A table of densities for crystals of space group P4/mmm

Using VASP with PBE, the densities were calculated for 9 crystals of space group P4/mmm, and the table below gives the values. Derived from the formula alone, the mean atomic mass is not a calculated result.

| crystal | mean atomic mass (u) | density (g/cm³) |
|---|---|---|
| YAuTe | 137.8 | 6.71 |
| Ge3SnSe4 | 81.6 | 5.62 |
| Mg2TeBr2 | 67.2 | 4.03 |
| FeNi | 57.3 | 8.38 |
| Ti4BeP | 38.6 | 2.95 |
| Ca3O | 34.1 | 2.03 |
| ScSiS4 | 33.5 | 2.69 |
| ZrH2 | 31.1 | 5.49 |
| Ca2AlO | 30.8 | 1.93 |

Where the density is higher, the mean atomic mass is mostly higher too. Against this trend, FeNi has a higher density than Ge3SnSe4 (8.38 g/cm³ and 5.62 g/cm³), but a mean atomic mass that is lower, 57.3 u as opposed to 81.6 u. In the comparison of Ge3SnSe4 and FeNi, the heavier atoms belong to Ge3SnSe4, yet the lower density does too. Its atoms take up more room (24.1 Å³ against 11.3 Å³), and that accounts for the difference. The density spans from 1.93 g/cm³ for Ca2AlO up to 8.38 g/cm³ for FeNi.